The table covers 15 crystals of space group P1. Its columns give the Debye temperature and estimated Vickers hardness. Every value comes from a calculation with PET-OMat-S in UPET.

\begin{tabular}{lrr}
\hline
crystal & elastic Debye temperature (K) & estimated Vickers hardness (GPa) \\
\hline
Al2Ga4As3P3 & 382.27 & 6.48 \\
AlGa5As4P2 & 353.58 & 6.24 \\
Al4Sb2AsP & 344.54 & 5.26 \\
GaIn5As2P4 & 283.33 & 4.71 \\
In4As2PN & 259.98 & 4.30 \\
Ga4In2As3P3 & 315.64 & 5.45 \\
Al2GaInSb4 & 238.42 & 3.73 \\
AlGa4InAs3P3 & 342.75 & 5.82 \\
Al5Ga2InAs2P6 & 412.55 & 6.29 \\
AlGa3In4As4P4 & 307.21 & 5.17 \\
Al3Ga2In3As2P6 & 355.85 & 5.69 \\
AlGa5Sb2As4 & 297.51 & 5.29 \\
AlGa3Sb2As2 & 283.43 & 4.85 \\
Ga6As3PN2 & 395.83 & 7.98 \\
Si8Ge3Sn & 444.89 & 7.61 \\
\hline
\end{tabular}

The Debye temperature is highest for Si8Ge3Sn and lowest for Al2GaInSb4. The values are 444.89 K and 238.42 K. In most pairs of crystals, the one with the higher estimated Vickers hardness also has the higher Debye temperature. Ga4In2As3P3 and Al4Sb2AsP break the tendency. With 5.45 GPa, the estimated Vickers hardness of Ga4In2As3P3 is higher than the 5.26 GPa of Al4Sb2AsP. Its Debye temperature, 315.64 K, is lower than the 344.54 K of Al4Sb2AsP. Averaged over the 4 crystals that contain antimony, the Debye temperature is 290.98 K. Averaged over the others, it is 350.35 K.